Table of density and mean nearest-neighbour distance for a set of crystals of two elements

This table brings together the density and mean nearest-neighbour distance of 13 crystals of two elements. The numbers come from calculations with PBEsol in GPAW.

```
crystal             density (g/cm³)  mean nearest-neighbour distance (Å)
NbC (zinc blende)             6.328                               2.0755
AgF (CsCl type)               8.145                               2.5611
W5Mo3 (R32)                  15.847                               2.5834
AlRu3 (Fm-3m)                10.073                               2.6050
VRh3 (Cu3Au type)            11.189                               2.6624
TiMo5 (P2/m)                  9.551                               2.6827
AlIn (zinc blende)            3.903                               2.6957
HfAl (Cmcm)                   9.190                               2.7401
Ti3W (Fm-3m)                  8.532                               2.7455
InPd (WC type)               10.345                               2.7657
LuAu (CsCl type)             14.640                               3.0149
NaHg (Cmcm)                   7.511                               3.0619
Pb2Bi (P6_3/mmc)             11.384                               3.2713
```

The density does not follow the mean nearest-neighbour distance in any obvious way here. A nearly equal mean nearest-neighbour distance, 2.5611 Å for AgF and 2.5834 Å for W5Mo3, does not mean a similar density: here it is 8.145 g/cm³ against 15.847 g/cm³.